For 6 crystals of space group P6/mmm, the table reports the lattice parameter a and maximum atomic spin moment, computed at the LDA level in VASP 6.6.1. The mean atomic mass is not a calculated result. It follows directly from the chemical formula.

| crystal | a (Å) | max. spin moment of an atom (μB) | mean atomic mass (u) |
|---|---|---|---|
| EuGe2 | 4.28 | 6.492 | 99 |
| CoSb | 5.26 | 0.266 | 90 |
| Cs2Co3SN2 | 5.89 | 0.753 | 63 |
| NiAu | 4.95 | 0.412 | 128 |
| LaEuGe4 | 4.32 | 6.496 | 97 |
| CdCo | 5.00 | 1.283 | 86 |

Across the table, the maximum atomic spin moment mostly falls as the lattice parameter a rises, though not in every case. One case that departs from this is Cs2Co3SN2, whose lattice parameter a of 5.89 Å exceeds the 5.26 Å of CoSb, while its maximum atomic spin moment of 0.753 μB is larger than the 0.266 μB of CoSb. The maximum atomic spin moment ranges from 0.266 μB for CoSb to 6.496 μB for LaEuGe4. The 3 crystals that contain cobalt have a mean maximum atomic spin moment of 0.767 μB, compared with 4.467 μB for the others.